Here 12 crystals of space group P4/mmm that contain nitrogen are compared by their volume per atom and Debye temperature, each value calculated with SevenNet-0 as implemented in SevenNet 0.13.0.

```
crystal  volume per atom (Å³)  elastic Debye temperature (K)
Zr2TeN                 19.213                         364.79
ZrHfN2                 11.998                         451.52
Hf2CN                  12.099                         454.25
ZrHfCN                 12.448                         515.70
ZrInCN                 12.934                         522.36
ScInN2                 12.300                         547.12
Zr2CN                  12.755                         608.79
TiCrN2                  9.334                         628.61
ZrTiN2                 11.099                         640.52
Sc3InN4                11.820                         642.86
Sc3GaN4                11.041                         750.58
Sc3AlN4                10.806                         812.97
```

If the rows are compared pairwise, the one with the larger volume per atom usually has the lower Debye temperature. Zr2CN runs against this trend. Its volume per atom is larger than that of ZrHfN2 (12.755 Å³ against 11.998 Å³), yet its Debye temperature is higher (608.79 K against 451.52 K). Along Sc3AlN4 812.97 K, Sc3GaN4 750.58 K, Sc3InN4 642.86 K, where one element moves down its group, the Debye temperature goes down with each step.